## Computed elastic constant C12, minimum optical phonon frequency and transverse speed of sound for crystals of three elements

The table lists the elastic constant C12, minimum optical phonon frequency and transverse speed of sound of 17 crystals of three elements, calculated with PBEsol in VASP 6.6.1.

| crystal | structure | C12 (GPa) | min. optical phonon at Γ (cm⁻¹) | transverse speed of sound (km/s) |
|---|---|---|---|---|
| W3Mo2C5 | P-6m2 | 227 | 101 | 4.7 |
| TiNbCo6 | P-6m2 | 181 | 139 | 3.6 |
| Hf5SiN8 | F-43m | 168 | 49 | 3.3 |
| AlWMo | I4mm | 165 | 167 | 3.0 |
| CdGeO3 | R-3c | 157 | 58 | 3.5 |
| VAlC2 | R3m | 143 | 205 | 4.2 |
| HfAlCu2 | Heusler | 124 | 139 | 2.4 |
| Mg4ZnO5 | I4/m | 93 | 196 | 5.1 |
| LuAsO4 | I4_1/amd | 47 | 85 | 3.1 |
| AlAgTe2 | I-42d | 42 | 32 | 1.8 |
| LiInS2 | P3m1 | 36 | 55 | 2.0 |
| CdPbTe2 | R-3m | 35 | 57 | 1.6 |
| Li2InPb | Heusler | 31 | 72 | 1.6 |
| NaBiS2 | R-3m | 28 | 94 | 2.2 |
| InSbTe2 | R-3m | 21 | 54 | 1.9 |
| NaSrP | P-62m | 20 | 90 | 3.1 |
| Cs2TeBr6 | Fm-3m | 8 | 29 | 1.2 |

VAlC2 has the highest minimum optical phonon frequency in the table, at 205 cm⁻¹, and Cs2TeBr6 the lowest, at 29 cm⁻¹. The table shows a tendency for the minimum optical phonon frequency to increase along with the transverse speed of sound. Hf5SiN8 departs from this tendency: its transverse speed of sound is higher than that of Li2InPb (3.3 km/s against 1.6 km/s), yet its minimum optical phonon frequency is lower (49 cm⁻¹ against 72 cm⁻¹). For the 4 crystals that contain tellurium, the mean minimum optical phonon frequency comes to 43 cm⁻¹. The remaining crystals average 112 cm⁻¹.